Distance to the site's neighbours and change in volume per atom of antimony-doped crystals

We report the distance to the site's neighbours and change in volume per atom of 9 antimony-doped crystals, calculated at the PET-MAD-S 1.6 level with UPET 0.3.1.

| crystal | crystal structure | defect | mean distance to neighbours (Å) | change in volume (%) |
|---|---|---|---|---|
| Cs2TeI6 | Fm-3m | Sb-doped, cell of 36 atoms | 3.00 | −0.3 |
| Si | P6_3/mmc | Sb-doped, cell of 36 atoms | 2.56 | 1.5 |
| Si7Ge | R3m | Sb-doped, cell of 32 atoms | 2.55 | 1.4 |
| Ga4InAs5 | R3m | Sb-doped, cell of 30 atoms | 2.68 | 1.6 |
| Au2Pb | cubic Laves | Sb-doped, cell of 24 atoms | 3.37 | −0.5 |
| Au2Bi | cubic Laves | Sb-doped, cell of 24 atoms | 3.35 | −0.5 |
| Si7Ge3 | Cm | Sb-doped, cell of 30 atoms | 2.57 | 1.6 |
| TiNb2MoN4 | P-6m2 | Sb-doped, cell of 32 atoms | 2.32 | 2.2 |
| Si4SnC5 | P3m1 | Sb-doped, cell of 40 atoms | 2.09 | 2.1 |

As a general tendency, the change in volume per atom is smaller in crystals whose distance to the site's neighbours is larger. Sb-doped Ga4InAs5 and Sb-doped Si7Ge go against this trend: Sb-doped Ga4InAs5 has the larger distance to the site's neighbours of the two (2.68 Å against 2.55 Å), yet its change in volume per atom is larger (1.6 % against 1.4 %).